## Calculated Debye temperature, volume per atom and maximum zone-centre phonon frequency without LO shift for crystals that contain lithium

The table below lists the Debye temperature, volume per atom and maximum zone-centre phonon frequency without LO shift of 10 crystals that contain lithium, all calculated with SevenNet-0 in SevenNet 0.13.0.

| crystal | structure | elastic Debye temperature (K) | volume per atom (Å³) | max. phonon at Γ, no LO shift (cm⁻¹) |
|---|---|---|---|---|
| Li3Y | Fm-3m | 250.71 | 23.672 | 256 |
| Li6Hf2Se7 | C2/c | 241.16 | 21.547 | 301 |
| LiHf5 | P-62m | 137.83 | 21.029 | 312 |
| Ba2LiRuO6 | Fm-3m | 361.82 | 13.573 | 667 |
| Li7InO4 | C2/m | 285.62 | 12.944 | 787 |
| Li2TaNbO6 | R-3 | 555.41 | 11.001 | 859 |
| LiGe2BiO6 | P4/mmm | 539.37 | 10.965 | 818 |
| LiMgAlF6 | P-31c | 603.25 | 10.251 | 630 |
| Li2TaPO6 | R3 | 685.48 | 9.082 | 938 |
| Li3Al2GaO6 | C2/m | 702.92 | 8.592 | 654 |

Looking down the columns, crystals with a higher Debye temperature usually show a smaller volume per atom. For Li3Y and LiHf5, the Debye temperature is 250.71 K and 137.83 K, and the volume per atom is 23.672 Å³ and 21.029 Å³. Here the crystal with the higher Debye temperature has the larger volume per atom, against the tendency. Of all the entries, LiHf5 has the lowest Debye temperature (137.83 K), while Li3Al2GaO6 has the highest (702.92 K).